### Elastic constant C11, elastic constant C13 and volume per atom across crystals that contain tellurium

Calculations with PET-OMAD-S in UPET 0.3.1 gave the elastic constant C11, elastic constant C13 and volume per atom listed here. The table holds 13 crystals that contain tellurium.

```
crystal               C11 (GPa)  C13 (GPa)  volume per atom (Å³)
CaPdTe (I4_1md)            86.5         56                  24.5
ZnCd4HgTe4Se2 (P3m1)       67.7         30                  31.2
Zn3Cd2TeS4 (R3m)           85.8         41                  22.9
MgZn2CdTe4 (P3m1)          63.9         26                  30.8
InCuTe2 (P3m1)             66.2         28                  29.6
ScNbTe2 (P-3m1)           129.9         83                  22.3
ZnHg5Te6 (P31m)            61.2         29                  33.4
Li2Mg3As2Te (P4/mmm)       90.1         26                  20.0
Zn4HgTe2Se3 (R3m)          81.2         35                  25.7
HfSnTe4 (I-4)              21.1         12                  35.8
Zn6HgTe7 (R3m)             77.9         29                  28.9
Zn2TeSe (P3m1)             90.2         31                  25.2
AuPd2Te6 (P-31m)          124.1         58                  24.3
```

ScNbTe2 has the highest elastic constant C11, at 129.9 GPa. HfSnTe4 has the lowest, at 21.1 GPa. Elastic constant C11 and volume per atom tend to move in opposite directions. Where the elastic constant C11 is higher, the volume per atom is usually smaller. Zn2TeSe and Zn3Cd2TeS4 are one exception. The elastic constant C11 of Zn2TeSe is higher (90.2 GPa against 85.8 GPa). But its volume per atom is larger (25.2 Å³ against 22.9 Å³). A further exception is AuPd2Te6 compared with Li2Mg3As2Te. AuPd2Te6 has a higher elastic constant C11 (124.1 GPa vs. 90.1 GPa), but its volume per atom is larger (24.3 Å³ vs. 20.0 Å³). Keep in mind that some of these crystals exist only on paper. The calculations do not show which ones can be made.